## Table of elastic constant C12 and heat capacity at 300 K, crystals of two elements

For 12 crystals of two elements, the elastic constant C12 and heat capacity at 300 K were calculated with PET-OMAD-S in UPET. The values are given below.

| crystal | structure | C12 (GPa) | isobaric heat capacity at 300 K (J/(K·mol of atoms)) |
|---|---|---|---|
| SrH2 | fluorite | 22.7 | 14.19 |
| ZrS2 | Fd-3m | 29.7 | 22.73 |
| LiGa | Fd-3m | 36.9 | 23.52 |
| SiSn2 | I4_1/amd | 37.5 | 24.59 |
| SrZn5 | P6/mmm | 41.5 | 25.10 |
| BeS | wurtzite | 54.1 | 18.16 |
| HfC | rock salt | 84.0 | 19.37 |
| Nb3Os | Pm-3n | 131.8 | 23.89 |
| PtSi2 | fluorite | 137.3 | 22.53 |
| Ni4W | I4/m | 172.3 | 23.52 |
| HfO2 | P4_2/nmc | 216.5 | 19.71 |
| TaRu3 | Cu3Au type | 235.7 | 24.04 |

Sorting by the heat capacity at 300 K gives no clear ordering of the elastic constant C12.